Here we collect the gap between filled and empty levels and defect formation energy of 7 point defects in crystals that contain silicon. The values come from calculations with PBEsol, run in VASP.

\begin{tabular}{lrrrr}
\hline
crystal & crystal structure & defect & gap between filled and empty levels (eV) & defect formation energy (eV) \\
\hline
Ti4Pt4SiGe3 & Amm2 & Ti vacancy (site 1 of 3), cell of 23 atoms & 0.000 & 4.45 \\
BeSiN2 & I-42d & Be-on-Si antisite, cell of 32 atoms & 0.000 & 4.98 \\
Si3Ge2SnN8 & Pm & N vacancy (site 1 of 8), cell of 27 atoms & 0.000 & 3.63 \\
Si5Ge5Sn2 & Cm & Sn-on-Si antisite (site 1 of 5), cell of 36 atoms & 0.070 & -0.08 \\
Ge2SiN4 & Pm & Si-on-Ge antisite (site 2 of 4), cell of 28 atoms & 2.921 & -2.57 \\
Si3Ge7 & R3m & Ge-on-Si antisite (site 3 of 3), cell of 30 atoms & 0.312 & -0.06 \\
Si3SnO8 & C2 & O vacancy (site 3 of 4), cell of 23 atoms & 3.800 & 3.58 \\
\hline
\end{tabular}

There is an inverse trend between the gap between filled and empty levels and the defect formation energy. Crystals with a larger gap between filled and empty levels mostly show a lower defect formation energy. An exception is the O vacancy in Si3SnO8. Its gap between filled and empty levels of 3.800 eV is larger than the 0.070 eV of the Sn-on-Si antisite in Si5Ge5Sn2. Its defect formation energy of 3.58 eV is higher than the -0.08 eV of the Sn-on-Si antisite in Si5Ge5Sn2. Only neutral defects are considered. The energies are for atoms exchanged with the pure elements.